Screening results: density and maximum zone-centre phonon frequency without LO shift for crystals that contain zinc

For this screening we calculated the density and maximum zone-centre phonon frequency without LO shift of 11 crystals that contain zinc using PET-OMAD-S as implemented in UPET, and the results are collected in the table. The mean atomic mass in the table is not a calculated result but follows directly from each formula.

| crystal | mean atomic mass (u) | density (g/cm³) | max. phonon at Γ, no LO shift (cm⁻¹) |
|---|---|---|---|
| ZnBe3Se2S2 (I4/mmm) | 39.31 | 4.5 | 373.1 |
| Zn5Te2Se2S (R3m) | 77.21 | 5.4 | 306.4 |
| HfZnCu2S4 (I-4) | 62.40 | 5.4 | 373.5 |
| Zn3GaAs2P (P-6m2) | 63.81 | 5.4 | 377.1 |
| ZnGeSb2 (I-42d) | 95.38 | 5.6 | 221.3 |
| ZnCuSe2 (R3m) | 71.72 | 5.7 | 215.4 |
| ZnO (wurtzite) | 40.69 | 5.7 | 524.4 |
| ZnHg2PbS4 (R3m) | 100.25 | 6.5 | 306.7 |
| ZnSnTe2 (I4/mcm) | 109.82 | 7.1 | 127.9 |
| Zn2Bi (P6_3/mmc) | 113.25 | 9.0 | 150.6 |
| Zn3Pt3Sb2 (Pmm2) | 128.11 | 12.6 | 201.8 |

Sorting the table by maximum zone-centre phonon frequency without LO shift shows that the mean atomic mass mostly goes the other way, so a higher maximum zone-centre phonon frequency without LO shift tends to go with a lower mean atomic mass. Compare ZnHg2PbS4 with ZnCuSe2: the maximum zone-centre phonon frequency without LO shift is higher for ZnHg2PbS4 (306.7 cm⁻¹ against 215.4 cm⁻¹), while the mean atomic mass is higher (100.25 u against 71.72 u).